Runs with PBE in SIESTA give the formation energy, density, minimum direct gap and volume per atom of 11 crystals that contain barium shown below.

```json
[
  {"crystal": "Ba2Sc3Au3O8", "structure": "R32", "formation energy (eV/atom)": -1.926, "density (g/cm³)": 7.3, "minimum direct gap (eV)": 0.243, "volume per atom (Å³)": 16.103},
  {"crystal": "Ba2GeTe3", "structure": "P-3m1", "formation energy (eV/atom)": -1.238, "density (g/cm³)": 5.3, "minimum direct gap (eV)": 0.626, "volume per atom (Å³)": 38.053},
  {"crystal": "Ba3MgP2O", "structure": "P4/mmm", "formation energy (eV/atom)": -1.347, "density (g/cm³)": 3.8, "minimum direct gap (eV)": 0.677, "volume per atom (Å³)": 32.464},
  {"crystal": "BaCdFeH6", "structure": "F-43m", "formation energy (eV/atom)": -0.224, "density (g/cm³)": 5.1, "minimum direct gap (eV)": 1.548, "volume per atom (Å³)": 11.167},
  {"crystal": "BaSrPI", "structure": "R3m", "formation energy (eV/atom)": -1.661, "density (g/cm³)": 4.2, "minimum direct gap (eV)": 1.814, "volume per atom (Å³)": 38.060},
  {"crystal": "BaSnO2", "structure": "P2_1/c", "formation energy (eV/atom)": -2.075, "density (g/cm³)": 5.8, "minimum direct gap (eV)": 1.832, "volume per atom (Å³)": 20.445},
  {"crystal": "BaSrTi2O6", "structure": "Pmm2", "formation energy (eV/atom)": -3.275, "density (g/cm³)": 5.4, "minimum direct gap (eV)": 2.210, "volume per atom (Å³)": 12.796},
  {"crystal": "BaS", "structure": "rock salt", "formation energy (eV/atom)": -2.312, "density (g/cm³)": 4.2, "minimum direct gap (eV)": 2.529, "volume per atom (Å³)": 33.431},
  {"crystal": "Ba2LaSbO6", "structure": "R-3", "formation energy (eV/atom)": -2.600, "density (g/cm³)": 6.2, "minimum direct gap (eV)": 3.287, "volume per atom (Å³)": 16.824},
  {"crystal": "Ba2SrZr3O9", "structure": "P4/mmm", "formation energy (eV/atom)": -3.410, "density (g/cm³)": 5.8, "minimum direct gap (eV)": 3.405, "volume per atom (Å³)": 14.977},
  {"crystal": "Cs2Ba2Br3Cl3", "structure": "P-4m2", "formation energy (eV/atom)": -2.397, "density (g/cm³)": 3.3, "minimum direct gap (eV)": 4.183, "volume per atom (Å³)": 45.229}
]
```

- Crystals with a larger minimum direct gap tend to have a lower formation energy.
- Not every pair follows the rule. The minimum direct gap of BaCdFeH6 is larger than that of Ba2Sc3Au3O8, 1.548 eV against 0.243 eV, yet its formation energy, −0.224 eV/atom, is higher than that of Ba2Sc3Au3O8, −1.926 eV/atom.
- A further exception involves Cs2Ba2Br3Cl3 and BaSrTi2O6. Of the two, Cs2Ba2Br3Cl3 has the larger minimum direct gap (4.183 eV versus 2.210 eV) and yet the higher formation energy (−2.397 eV/atom versus −3.275 eV/atom).
- The minimum direct gap is largest for Cs2Ba2Br3Cl3, at 4.183 eV, and smallest for Ba2Sc3Au3O8, at 0.243 eV.

The calculations say nothing about whether all these crystals can be made, and some of them are known only on paper.